The following table reports calculated Fermi velocity and density of states near the Fermi level for 11 crystals that contain vanadium. The calculations were made with AM05, and Quantum ESPRESSO 7.5 was used throughout. The crystal structures had previously been relaxed with PBEsol, and these calculations were made on the relaxed structures. It should be understood that the mean atomic mass follows from the formula and is not a calculated result.

| crystal | mean Fermi velocity (×10⁵ m/s) | DOS within 0.2 eV of the Fermi level (states/eV per atom) | mean atomic mass (u) |
|---|---|---|---|
| TiVC2 (P4/mmm) | 4.51 | 0.407 | 30.71 |
| ZrVC2 (P4/mmm) | 4.15 | 0.464 | 41.55 |
| TaVC2 (P4/mmm) | 5.34 | 0.489 | 63.98 |
| NbVC2 (P4/mmm) | 5.21 | 0.501 | 41.97 |
| TiVCN (P4/mmm) | 4.99 | 0.521 | 31.21 |
| V2PSe (P-6m2) | 3.04 | 0.651 | 52.96 |
| V2TeSe (P-6m2) | 1.80 | 0.791 | 77.11 |
| V2SeS (P-6m2) | 3.10 | 0.850 | 53.23 |
| TiVCN (P3m1) | 2.06 | 0.909 | 31.21 |
| VFeC (P3m1) | 2.23 | 1.039 | 39.60 |
| VCo2Si (Heusler) | 1.88 | 1.119 | 49.22 |

The density of states near the Fermi level ranges from 0.407 states/eV per atom for TiVC2 to 1.119 states/eV per atom for VCo2Si. Taken as a whole, the table shows a lower density of states near the Fermi level for crystals whose Fermi velocity is higher.

The tendency does not hold for VFeC and V2TeSe. With a Fermi velocity of 2.23 ×10⁵ m/s, VFeC lies above V2TeSe at 1.80 ×10⁵ m/s, yet the density of states near the Fermi level of VFeC is higher, with 1.039 states/eV per atom against 0.791 states/eV per atom. Taking separately the 7 crystals that contain carbon, one obtains a mean density of states near the Fermi level of 0.619 states/eV per atom. The remaining crystals give 0.853 states/eV per atom.